For this comparison I took 8 crystals of space group C2 that contain phosphorus and calculated their transverse speed of sound and estimated Vickers hardness with PBEsol, using the unnamed plane-wave code. The mean atomic mass is not a result of the calculations. I read it off the formula.

| crystal | transverse speed of sound (km/s) | estimated Vickers hardness (GPa) | mean atomic mass (u) |
|---|---|---|---|
| AlGa2In3Sb4P2 | 2.327 | 4 | 88.32 |
| Al3Ga2InSb4P2 | 2.637 | 5 | 73.68 |
| Al2Ga4As3P3 | 3.306 | 7 | 54.21 |
| Al4GaInAs2P4 | 3.403 | 6 | 47.18 |
| Al2Ga3InP6 | 3.524 | 7 | 46.98 |
| Al2Ga4P5N | 3.808 | 8 | 41.81 |
| Ga3InB2P6 | 3.905 | 10 | 44.29 |
| Al2Ga4PN5 | 4.294 | 13 | 36.16 |

I see a general tendency for the estimated Vickers hardness to be higher when the transverse speed of sound is higher. It is a tendency, not a law. The rule does not hold for Al4GaInAs2P4 compared with Al2Ga4As3P3. Its transverse speed of sound is higher (3.403 km/s versus 3.306 km/s), but its estimated Vickers hardness is lower (6 GPa versus 7 GPa).

The highest estimated Vickers hardness in the table belongs to Al2Ga4PN5, at 13 GPa, and the lowest to AlGa2In3Sb4P2, at 4 GPa. Splitting the table in two, I get a mean estimated Vickers hardness of 6 GPa for the 5 crystals that contain indium and of 9 GPa for the rest.